**Table: basal-plane lattice thermal conductivity at 300 K, lattice parameter a and elastic constant C12 of crystals of space group I-42m that contain selenium**

This table gives calculated values of the basal-plane lattice thermal conductivity at 300 K, lattice parameter a and elastic constant C12 for 8 crystals of space group I-42m that contain selenium. All calculations were carried out with PBEsol in the unnamed code.

| crystal | basal-plane lattice thermal conductivity at 300 K (W/(m K)) | a (Å) | C12 (GPa) |
|---|---|---|---|
| TlCd2AgSe4 | 2.8 | 6.104 | 46.0 |
| InCd2AgSe4 | 2.8 | 6.077 | 47.5 |
| GaCd2AgSe4 | 2.4 | 6.002 | 49.4 |
| MgAg2SnSe4 | 0.8 | 5.943 | 47.7 |
| Mg2AlAgSe4 | 2.5 | 5.941 | 48.0 |
| Cu2AgSbSe4 | 1.8 | 5.772 | 58.6 |
| Cu2AgAsSe4 | 1.6 | 5.725 | 62.8 |
| Cu2AgPSe4 | 0.9 | 5.703 | 64.8 |

The largest lattice parameter a here is that of TlCd2AgSe4, 6.104 Å, and the smallest is found for Cu2AgPSe4, 5.703 Å. Crystals with a larger lattice parameter a tend to have a lower elastic constant C12, although the trend is not perfect.

Compare GaCd2AgSe4 with MgAg2SnSe4: GaCd2AgSe4 has the larger lattice parameter a (6.002 Å against 5.943 Å) but the higher elastic constant C12 (49.4 GPa against 47.7 GPa). For the 3 crystals that contain copper, the mean lattice parameter a comes to 5.733 Å. For all other crystals it is 6.013 Å. The lattice parameter a increases steadily along the series Cu2AgPSe4 5.703 Å, Cu2AgAsSe4 5.725 Å, Cu2AgSbSe4 5.772 Å, in which a single element is replaced by the next one down its group.